For 12 crystals that contain phosphorus, the shear modulus and transverse speed of sound were calculated with GFN1-xTB using tblite. The results are given in the table below. The mean atomic mass column was determined from the composition alone and did not depend on the calculations.

```
crystal            shear modulus (GPa)  mean atomic mass (u)  transverse speed of sound (km/s)
Al2AsP (P4/mmm)                     40                  40.0                               3.2
Al5As4P (R3m)                       30                  46.6                               2.9
B3AsP2 (Pmm2)                      133                  28.2                               5.9
Al3Ga2As3P2 (R3m)                   33                  50.7                               2.9
Al6SbAs4P (Cm)                      28                  51.2                               2.7
Al2AsP (Pmn2_1)                     33                  40.0                               3.3
Al5GaAs5P (Pmm2)                    30                  50.9                               2.8
Al6AsP5 (C222)                      36                  32.6                               3.8
AlIn5P6 (P-4m2)                     27                  65.6                               2.5
B4PN3 (Amm2)                       232                  14.5                               8.5
Al2Ga6As7P (P3m1)                   29                  64.2                               2.5
Ga3SbAs2P2 (Cm)                     31                  67.8                               2.5
```

Averaged over the 9 crystals that contain aluminium, the transverse speed of sound was 3.0 km/s, whereas the average over the rest was 5.6 km/s. On the whole, the transverse speed of sound and the mean atomic mass moved in opposite directions: crystals whose transverse speed of sound was higher mostly had a lower mean atomic mass.